## Results for crystals that contain sodium: mean nearest-neighbour distance and formation energy

In this round I calculated mean nearest-neighbour distance and formation energy for 11 crystals that contain sodium using UPET 0.3.1 with PET-MAD-S 1.6, and I list the values here. Mean atomic masses follow from the formulas alone. They are not output of the calculations.

```
crystal        structure  mean nearest-neighbour distance (Å)  formation energy (eV/atom)  mean atomic mass (u)
NaMgF3              Cmcm                                2.041                      -3.514                 20.86
NaInF4              R-3m                                2.172                      -2.896                 35.63
NaAs3               R-3m                                2.434                       0.296                 61.94
Na4PBr2N            P3m1                                2.538                      -1.019                 37.09
Na2HgSnTe2S2        Fmm2                                2.614                      -0.658                 85.58
NaLi3AgBr2Cl3       Imm2                                2.660                      -1.687                 41.78
NaAuS           P6_3/mmc                                2.683                      -0.643                 84.01
CsNaF2            P4/mmm                                2.794                      -2.643                 48.47
BaNa4S2I2         P4/mmm                                2.893                      -1.569                 60.80
NaAu2           P6_3/mmc                                2.913                      -0.353                138.98
NaLiIn2Te4          I422                                2.995                      -0.696                 96.25
```

Of the crystals in the table, NaAs3 has the highest formation energy (0.296 eV/atom) and NaMgF3 the lowest formation energy (-3.514 eV/atom). Broadly, a crystal with a higher mean atomic mass also has a higher formation energy in these results. The trend fails for NaLiIn2Te4 and NaAs3. NaLiIn2Te4 leads in mean atomic mass, 96.25 u to 61.94 u, and yet its formation energy of -0.696 eV/atom is lower than the 0.296 eV/atom of NaAs3. These results do not establish that all of the crystals can be made. Some of them exist so far only on paper.